### Surface energy, minimum direct gap, ionisation energy and electron affinity of films with (100) faces

Values of surface energy, minimum direct gap, ionisation energy and electron affinity for 17 films with (100) faces are given below. They were computed with GPAW using r2SCAN.

```
crystal          crystal structure    film  surface energy (J/m²)  minimum direct gap (eV)  ionisation energy (eV)  electron affinity (eV)
BPS4(100)                      I-4  10.6 Å                   0.63                     2.56                    5.76                     3.4
Al4InSb4P(100)                 I-4  19.2 Å                   1.03                     0.89                    5.20                     4.4
TaAlO4(100)                   C2/m   5.8 Å                   0.77                     4.94                    7.96                     3.1
RbAuI3(100)                   C2/m  11.7 Å                   0.13                     0.97                    5.38                     4.5
CsCSN(100)                    Pnma  15.9 Å                   0.13                     4.84                    5.75                     0.9
CdHgS2(100)                 Pca2_1   3.6 Å                   0.26                     1.73                    5.74                     4.0
TiO2(100)                   rutile   9.2 Å                   0.92                     2.80                    8.03                     5.2
BaTeS2(100)                P-42_1m  10.8 Å                   0.38                     1.37                    5.32                     4.0
SnO2(100)                     Pbcn   9.5 Å                   1.91                     1.83                    8.29                     6.6
SrHBr(100)                  P4/nmm  12.5 Å                   0.50                     4.35                    5.46                     1.1
HfSnO4(100)                   Cmmm  10.2 Å                   1.27                     1.81                    7.54                     5.8
YClO(100)                   P4/nmm   7.7 Å                   0.81                     5.30                    7.03                     1.8
TiGeO4(100)                  I-4m2   3.7 Å                   0.75                     4.40                    8.48                     4.5
AlGa2As3(100)                 Imm2   4.0 Å                   0.61                     2.24                    5.66                     3.6
AlIn2SbAs2(100)               Imm2   8.7 Å                   0.55                     1.27                    5.10                     3.8
Cu2GeS3(100)                  Imm2   3.7 Å                   0.37                     1.05                    5.05                     4.0
Pb2SeS(100)                 P4/nmm   8.5 Å                   0.26                     1.46                    4.71                     3.3
```

The data show a general tendency for minimum direct gap to increase as ionisation energy increases. The tendency does not hold for SnO2(100) compared with CsCSN(100). Although SnO2(100) has the higher ionisation energy (8.29 eV, against 5.75 eV for CsCSN(100)), its minimum direct gap of 1.83 eV is smaller than the 4.84 eV of CsCSN(100). For the 6 entries that contain oxygen, the mean minimum direct gap is 3.51 eV. It is 2.07 eV for all other entries. Minimum direct gap ranges from 0.89 eV for Al4InSb4P(100) to 5.30 eV for YClO(100).